**Overview of volume per atom and density for crystals that contain carbon**

This page gives calculated volume per atom and density for 8 crystals that contain carbon. The calculations were done in SIESTA at the AM05 level. The mean atomic mass is not a calculated result. It follows directly from the formula.

```
crystal	volume per atom (Å³)	mean atomic mass (u)	density (g/cm³)
Y3CF5 (P-62m)	14.29	41.52	4.8
Zr2CN (C2/m)	12.30	52.12	7.0
Ti4CN (I-4m2)	12.70	36.25	4.7
Li6SeC (P-6m2)	13.49	16.58	2.0
W4CS (I-4m2)	13.74	129.91	15.7
Ti3Mo3Si2C4 (P3m1)	11.69	44.64	6.3
Al2Au2C3 (R3m)	13.27	69.13	8.7
Y3H5C (P-62m)	12.39	31.53	4.2
```

The largest volume per atom in the table belongs to Y3CF5 (14.29 Å³), the smallest volume per atom to Ti3Mo3Si2C4 (11.69 Å³). In this table the volume per atom and the density do not seem to be related in any clear way. Density in g/cm³ is 1.6605 times the mean atomic mass in u divided by the volume per atom in Å³.